A table of densities for crystals of space group Pm-3m that contain oxygen

For 9 crystals of space group Pm-3m that contain oxygen, we calculate the densities with PBE, running the calculations in VASP, and collect the results in the table below. The mean atomic mass is simple arithmetic on the formula, not an output of the calculations.

| crystal | mean atomic mass (u) | density (g/cm³) |
|---|---|---|
| Li3OF | 11 | 1.9 |
| K3OF | 30 | 1.9 |
| Na3OF | 21 | 2.0 |
| Mg4O | 23 | 2.2 |
| Li3TiO3 | 17 | 2.9 |
| ZnO | 41 | 5.8 |
| TaAl3O | 56 | 6.7 |
| Ag3O4 | 55 | 7.2 |
| Zn3PbO | 84 | 8.1 |

Where the density is higher, the mean atomic mass tends to be higher too. Compare Li3TiO3 with K3OF. The density is higher for Li3TiO3, 2.9 g/cm³ against 1.9 g/cm³, and still the mean atomic mass of Li3TiO3 is lower: 17 u against 30 u. Although its atoms are heavier, K3OF is less dense than Li3TiO3. Density equals mean atomic mass over volume per atom, and each atom of K3OF occupies 27.0 Å³, compared with 9.5 Å³ in Li3TiO3. That extra room explains the difference.